Crystals that contain sulfur and their band gaps

For 13 crystals that contain sulfur, we calculated the band gaps with TPSS as implemented in VASP 6.6.1. Structural relaxation was carried out earlier with a separate method, PBEsol. The calculations do not provide the mean atomic mass. It is obtained from the formula of each crystal.

| crystal | structure | band gap (eV) | mean atomic mass (u) |
|---|---|---|---|
| Pb2SeS | P4/mmm | 0.18 | 131 |
| VTl3Se2S2 | Fmm2 | 1.32 | 111 |
| PtSnTe2S2 | P2/m | 0.00 | 106 |
| Sn5Te2Se2S | Imm2 | 0.00 | 104 |
| Cd5Te2Se2S | Imm2 | 0.00 | 101 |
| Sn4TeSeS2 | Pm | 0.30 | 93 |
| ZnCd2SeS2 | I-4m2 | 1.25 | 72 |
| GeSeS | Pc | 1.91 | 61 |
| ZrS2 | Fd-3m | 0.42 | 52 |
| Cu4SO | P-43m | 1.17 | 50 |
| Mg5Cd3S8 | P222 | 2.62 | 45 |
| Mn5S8 | C2/m | 0.00 | 41 |
| TiS2 | Fd-3m | 0.00 | 37 |

Separating the 4 crystals that contain tellurium from the rest gives mean band gap values of 0.07 eV and 0.99 eV, respectively. The mean atomic mass does not follow the band gap in any clear way here.